**Table of mean nearest-neighbour distance and band gap for films with (11-20) faces that contain tellurium**

Listed are 12 films with (11-20) faces that contain tellurium with their mean nearest-neighbour distance and band gap, all calculated with PBEsol as implemented in the unnamed plane-wave code.

| crystal | crystal structure | film | mean nearest-neighbour distance (Å) | band gap (eV) |
|---|---|---|---|---|
| CdTe(11-20) | wurtzite | 9.2 Å | 2.76 | 1.7 |
| MgZnHgTe3(11-20) | P3m1 | 6.7 Å | 2.67 | 1.5 |
| GeSb2Te2Se2(11-20) | R-3m | 8.5 Å | 2.65 | 0.0 |
| Cd2TeSe(11-20) | P3m1 | 11.1 Å | 2.65 | 1.3 |
| AlAuTe2(11-20) | P3m1 | 8.8 Å | 2.63 | 1.1 |
| MgZn4Te5(11-20) | R3m | 8.7 Å | 2.60 | 1.9 |
| PdTe2(11-20) | CdI2 type | 4.0 Å | 2.56 | 0.0 |
| Cd5TeSeS3(11-20) | R3m | 6.4 Å | 2.53 | 1.6 |
| NiTe(11-20) | NiAs type | 4.0 Å | 2.48 | 0.0 |
| Ge3TeSeS(11-20) | P3m1 | 5.9 Å | 2.48 | 0.5 |
| Mg2Zn3TeSe4(11-20) | R3m | 6.2 Å | 2.46 | 2.1 |
| GaBiTeO6(11-20) | P312 | 10.4 Å | 1.95 | 2.1 |

The band gap and the mean nearest-neighbour distance show no clear relation in this table. The mean nearest-neighbour distances span 1.95 Å (GaBiTeO6(11-20)) to 2.76 Å (CdTe(11-20)).